# Mean nearest-neighbour distance and Debye temperature of crystals that contain osmium

For 10 crystals that contain osmium, the mean nearest-neighbour distance and Debye temperature were calculated with PBE, using VASP, and the results are collected in the following table.

```
crystal,structure,mean nearest-neighbour distance (Å),elastic Debye temperature (K)
OsO3,ReO3 type,1.8873,554.74
Ca2OsH6,Fm-3m,1.9121,438.69
LiMgOs2O6,R32,1.9592,457.00
MgOsO3,R-3c,1.9812,420.10
OsP2,Pnnm,2.2889,547.21
OsS2,Pa-3,2.3035,514.61
RuOsAs4,P2/m,2.4665,438.69
OsAs2,Pnnm,2.4684,421.50
Pt2Os,Immm,2.7258,332.60
Ta2VOs,Heusler,2.7436,329.85
```

At the extremes of the table are Ta2VOs, whose mean nearest-neighbour distance of 2.7436 Å is the largest mean nearest-neighbour distance listed, and OsO3, whose mean nearest-neighbour distance of 1.8873 Å is the smallest mean nearest-neighbour distance. The table shows a broad inverse tendency: where the Debye temperature is higher, the mean nearest-neighbour distance is usually smaller. One departure concerns OsP2 and Ca2OsH6. With a Debye temperature of 547.21 K, OsP2 exceeds Ca2OsH6 (438.69 K), while its mean nearest-neighbour distance, at 2.2889 Å, is larger than that of Ca2OsH6, at 1.9121 Å. For MgOsO3 and OsAs2 the Debye temperature is practically the same (420.10 K and 421.50 K), whereas the mean nearest-neighbour distance is not (1.9812 Å and 2.4684 Å).